### Table of minimum direct gaps for crystals that contain selenium

I used VASP with LAK to calculate the minimum direct gaps of 8 crystals that contain selenium. The table collects the results. For the structures I relied on a prior relaxation with r2SCAN+D3(BJ). No calculation was needed for the mean atomic mass, since the formula fixes it.

<table>
<tr><th>crystal</th><th>mean atomic mass (u)</th><th>minimum direct gap (eV)</th></tr>
<tr><td>ZrSe2 (P2_1/c)</td><td>83.1</td><td>1.15</td></tr>
<tr><td>ZrHfSnSe6 (P3m1)</td><td>95.8</td><td>1.53</td></tr>
<tr><td>Hf4SeS7 (P3m1)</td><td>84.8</td><td>1.91</td></tr>
<tr><td>MoSeS (R3m)</td><td>69.0</td><td>1.74</td></tr>
<tr><td>Ga3In5Se8 (P3m1)</td><td>88.4</td><td>1.23</td></tr>
<tr><td>ZrSeS (C2/m)</td><td>67.4</td><td>0.90</td></tr>
<tr><td>GaSe (P6_3/mmc)</td><td>74.3</td><td>1.87</td></tr>
<tr><td>PtSnSe2S2 (P3m1)</td><td>89.3</td><td>1.52</td></tr>
</table>

The minimum direct gap and the mean atomic mass do not appear to be related in any clear way here. I split the table into the 3 crystals that contain zirconium and the others. The mean minimum direct gap is 1.19 eV for the first group and 1.65 eV for the second. The minimum direct gap ranges from 0.90 eV for ZrSeS to 1.91 eV for Hf4SeS7.